Computed band gaps across crystals of three elements

Calculated band gaps for 17 crystals of three elements (WC, ABINIT 10.8.3). The crystal structures used here come from relaxations done with HSE06. The column of mean atomic mass was worked out from the formulae, not calculated.

```
crystal,structure,band gap (eV),mean atomic mass (u)
GaAgTe2,I-42d,0.233,108.2
InAlSb2,P3m1,0.317,96.3
SrB2C2,I4/mcm,0.331,26.7
GaCuS2,R-3m,0.519,49.3
B2SbAs,Cm,0.572,54.6
AuIrS2,R-3m,0.928,113.3
AgGaS2,I-42d,0.940,60.4
BaZrN2,P4/nmm,1.035,64.1
AlInP2,P3m1,1.367,50.9
KNbO3,P4mm,1.597,36.0
SrCu2O2,I4_1/amd,1.752,49.3
SrSnO3,Imma,1.845,50.9
SiSn3O8,P3,2.454,42.7
SnSiO4,P4_122,2.773,35.1
SnSiO4,P6_3,3.251,35.1
Si3SnO8,P3,3.634,27.6
Si2N2O,Cmc2_1,5.025,20.0
```

- Range of band gap: from 0.233 eV for GaAgTe2 up to 5.025 eV for Si2N2O.
- Where the band gap is larger, the mean atomic mass tends to be lower.
- SrSnO3 goes against this: its band gap is larger than that of SrB2C2 (1.845 eV against 0.331 eV), yet its mean atomic mass of 50.9 u is higher than the 26.7 u of SrB2C2.
- Although AuIrS2 and AgGaS2 are close in band gap, at 0.928 eV and 0.940 eV, their mean atomic masses of 113.3 u and 60.4 u are well apart.